Density, volume per atom and minimum direct gap calculated for crystals that contain zinc

All values of density, volume per atom and minimum direct gap in this table come from LDA calculations performed with SIESTA 5.4.2 on 16 crystals that contain zinc.

| crystal | density (g/cm³) | volume per atom (Å³) | minimum direct gap (eV) |
|---|---|---|---|
| ZnPbSeS (P3m1) | 5.816 | 27.38 | 1.301 |
| Zn5Te4Se (Imm2) | 5.736 | 26.53 | 1.110 |
| ZnCd3Se4 (Cm) | 5.722 | 26.06 | 0.652 |
| Zn2Cd4SeS5 (P3m1) | 4.966 | 22.84 | 0.758 |
| Zn6TeSe5 (P3m1) | 5.614 | 22.55 | 0.621 |
| ZnSe (R3m) | 5.392 | 22.23 | 1.377 |
| Li2ZnGeSe2S2 (Fmm2) | 3.782 | 20.53 | 1.213 |
| MgZn3S4 (Pmm2) | 3.658 | 19.79 | 2.496 |
| ZnAlPS (R3m) | 3.283 | 19.65 | 2.188 |
| Zn5SeS4 (I-4m2) | 4.530 | 19.58 | 2.045 |
| ZnAl2S4 (spinel) | 3.331 | 17.63 | 2.345 |
| BaZnF4 (R-3m) | 5.498 | 14.03 | 4.652 |
| ZnGe2SnN4 (Cm) | 6.092 | 13.13 | 0.798 |
| Zn3CdO4 (P-43m) | 6.245 | 12.38 | 0.470 |
| MgZnO2 (Cm) | 4.388 | 11.51 | 2.073 |
| ZnCdGeO4 (Imma) | 6.541 | 11.40 | 0.656 |

With 6.541 g/cm³, ZnCdGeO4 shows the highest density in the table, while the lowest density, 3.283 g/cm³, belongs to ZnAlPS. Crystals with a larger minimum direct gap tend to have a lower density. An exception is BaZnF4: its minimum direct gap (4.652 eV) is larger than that of Li2ZnGeSe2S2 (1.213 eV), yet its density, 5.498 g/cm³, is higher than that of Li2ZnGeSe2S2 (3.782 g/cm³). A mean density of 4.195 g/cm³ is found for the 7 entries that contain sulfur, while the remaining entries give 5.692 g/cm³. From calculations of this kind alone, it is not clear that all of these crystals can be made, and some exist only on paper.